Below are PBE values of band gap, ionisation energy, mean nearest-neighbour distance and surface energy for 12 films that contain sodium, obtained with Quantum ESPRESSO.

| crystal | crystal structure | film | band gap (eV) | ionisation energy (eV) | mean nearest-neighbour distance (Å) | surface energy (J/m²) |
|---|---|---|---|---|---|---|
| NaYO2(11-20) | R-3m | 3.4 Å | 2.604 | 4.321 | 2.118 | 1.09 |
| Na2ZnGeO4(010) | C2/m | 7.6 Å | 1.334 | 4.321 | 1.994 | 0.76 |
| Na2TaNbO6(11-20) | R-3 | 5.5 Å | 3.487 | 5.948 | 1.953 | 0.69 |
| Na2LiF3(10-10) | P-3m1 | 11.0 Å | 5.079 | 6.667 | 2.050 | 0.64 |
| NaBiO2(001) | C2/c | 7.2 Å | 1.367 | 4.373 | 2.215 | 0.35 |
| Na5Br4Cl(100) | I4/mmm | 6.3 Å | 3.320 | 5.693 | 2.911 | 0.28 |
| Na3Sb(0001) | P6_3/mmc | 4.8 Å | 0.562 | 2.769 | 3.071 | 0.27 |
| RbNaTiF6(110) | F-43m | 12.0 Å | 4.385 | 8.332 | 2.040 | 0.26 |
| K2NaCl3(11-20) | P-3m1 | 8.6 Å | 4.360 | 5.979 | 2.914 | 0.24 |
| NaBiSeS(100) | Pmn2_1 | 8.4 Å | 0.629 | 4.514 | 2.810 | 0.23 |
| Na2MnCl4(010) | Pbam | 12.0 Å | 2.167 | 5.733 | 2.586 | 0.21 |
| NaBr(001) | rock salt | 15.1 Å | 4.142 | 6.394 | 2.988 | 0.12 |

Extremes of band gap: Na2LiF3(10-10) at 5.079 eV and Na3Sb(0001) at 0.562 eV. A larger band gap tends to go with a higher ionisation energy. An exception is NaYO2(11-20): its band gap is larger than that of NaBiSeS(100) (2.604 eV against 0.629 eV), yet its ionisation energy is lower (4.321 eV against 4.514 eV). RbNaTiF6(110) and K2NaCl3(11-20) match closely in band gap, at 4.385 eV and 4.360 eV, yet their ionisation energies are 8.332 eV and 5.979 eV.